Band gap and electronic permittivity across a set of crystals of two elements

We calculated the band gap and electronic permittivity of 13 crystals of two elements with PBEsol, running the calculations in VASP 6.6.1. The table gathers the results. The mean atomic mass is listed for convenience. It is taken from the formula, not from the calculations.

<table>
<tr><th>crystal</th><th>structure</th><th>band gap (eV)</th><th>electronic relative permittivity</th><th>mean atomic mass (u)</th></tr>
<tr><td>YF3</td><td>R-3c</td><td>7.326</td><td>1.986</td><td>36</td></tr>
<tr><td>CaF2</td><td>Pnnm</td><td>6.796</td><td>2.123</td><td>26</td></tr>
<tr><td>MgCl2</td><td>rutile</td><td>4.575</td><td>3.068</td><td>32</td></tr>
<tr><td>HfO2</td><td>P3_221</td><td>4.536</td><td>2.685</td><td>70</td></tr>
<tr><td>HfO2</td><td>P2_1/c</td><td>3.958</td><td>4.892</td><td>70</td></tr>
<tr><td>CO2</td><td>Fd-3m</td><td>3.930</td><td>2.925</td><td>15</td></tr>
<tr><td>LuCl3</td><td>P6_3/m</td><td>3.752</td><td>3.806</td><td>70</td></tr>
<tr><td>ZnF2</td><td>P3_121</td><td>3.744</td><td>2.206</td><td>34</td></tr>
<tr><td>K2S</td><td>P6_3/mmc</td><td>2.160</td><td>3.734</td><td>37</td></tr>
<tr><td>RbO</td><td>P-62m</td><td>2.001</td><td>2.845</td><td>51</td></tr>
<tr><td>Rb2Se</td><td>antifluorite</td><td>1.808</td><td>3.408</td><td>83</td></tr>
<tr><td>CeO2</td><td>I4_1/amd</td><td>1.734</td><td>5.730</td><td>57</td></tr>
<tr><td>MgTe</td><td>P6_422</td><td>1.673</td><td>7.434</td><td>76</td></tr>
</table>

Sort the rows by band gap and the electronic permittivity mostly drops as you go, so a larger band gap usually means a lower electronic permittivity. The trend breaks for HfO2 (P2_1/c) and RbO: HfO2 (P2_1/c) has a larger band gap (3.958 eV, against 2.001 eV for RbO), but the electronic permittivity of HfO2 (P2_1/c) is higher, at 4.892 against 2.845.

We can also point to MgCl2 and ZnF2 as an exception. The values of band gap are 4.575 eV and 3.744 eV, so MgCl2 has the larger band gap. Its electronic permittivity, though, is higher than that of ZnF2, with 3.068 against 2.206. Splitting the table helps here. Crystals that contain fluorine, 3 in all, average 2.105 in electronic permittivity, and the rest average 4.053. For electronic permittivity, the table runs from 1.986 for YF3 up to 7.434 for MgTe.